Calculated work function and mean nearest-neighbour distance for films with (11-20) faces

Here you will find calculated values of the work function and mean nearest-neighbour distance for 12 films with (11-20) faces. The calculations were done with PBEsol in GPAW.

```
crystal,crystal structure,film,work function (eV),mean nearest-neighbour distance (Å)
ZnCuTe2(11-20),P3m1,8.3 Å,5.2,2.510
In2AsP(11-20),R-3m,5.9 Å,4.6,2.705
AlGaAu(11-20),R-3m,8.5 Å,4.6,2.608
VGaGe2(11-20),P3m1,8.2 Å,4.5,2.506
Cu2Ag(11-20),P-3m1,6.7 Å,4.4,2.494
TaMoC2(11-20),P-6m2,8.9 Å,4.1,2.109
GePb(11-20),P3m1,5.8 Å,4.0,2.773
Ta2C(11-20),CdI2 type,6.2 Å,3.7,2.114
HfWC(11-20),–,"8 Å, Hf at the surface",3.6,2.100
LuB2(11-20),P6/mmm,8.0 Å,3.5,2.013
ScSe(11-20),NiAs type,7.5 Å,3.3,2.637
MgBi(11-20),WC type,5.5 Å,3.1,3.012
```

The mean nearest-neighbour distance ranges from 2.013 Å for LuB2(11-20) to 3.012 Å for MgBi(11-20). Knowing the mean nearest-neighbour distance of a crystal in this set does not tell you much about its work function. Although AlGaAu(11-20) and ScSe(11-20) are almost equal in mean nearest-neighbour distance (2.608 Å against 2.637 Å), the work function of AlGaAu(11-20) is 4.6 eV and that of ScSe(11-20) is 3.3 eV.